## Computed minimum direct gaps of crystals that contain aluminium

For 16 crystals that contain aluminium, we calculated the minimum direct gaps with PBEsol, using ABINIT 10.8.3. The results are given below. No calculation enters the mean atomic mass, which is fixed by the chemical formula.

```
crystal     structure  mean atomic mass (u)  minimum direct gap (eV)
Al2SbP           P3m1                  51.7                    0.227
AlGaIn4N6          P3                  53.3                    0.452
AlIn3N4          R-3m                  53.4                    0.854
MgTiAl2O6      P4/mmm                  22.2                    0.990
Al2In3P5        I-4m2                  55.3                    1.197
AlGaInN3           Cm                  42.3                    1.276
Al2GaInP4        Pmm2                  45.3                    1.516
Sc2AlIn3N6       Amm2                  45.4                    1.591
Al2GaIn2P5         Cm                  50.8                    1.596
Al2GaInP4          Cm                  45.3                    1.649
Al2AsP           P3m1                  40.0                    1.864
Al2GaInO6       P-6m2                  33.5                    2.065
Sc2AlGaN4        P3m1                  30.3                    2.624
ScAlN2          I-42d                  25.0                    2.650
LuYAl2O6        I-42m                  41.4                    3.771
ScAl2GaO6          Cm                  26.5                    3.882
```

ScAl2GaO6 has the largest minimum direct gap in the table, and Al2SbP has the smallest minimum direct gap. Crystals with a higher mean atomic mass tend to have a smaller minimum direct gap. The trend does not hold for Al2GaInP4 (Cm) and MgTiAl2O6. Although the mean atomic mass of Al2GaInP4 (Cm) is higher (45.3 u compared with 22.2 u), its minimum direct gap is larger, at 1.649 eV against 0.990 eV. The 4 crystals that contain scandium have a mean minimum direct gap of 2.687 eV, compared with 1.455 eV for the others.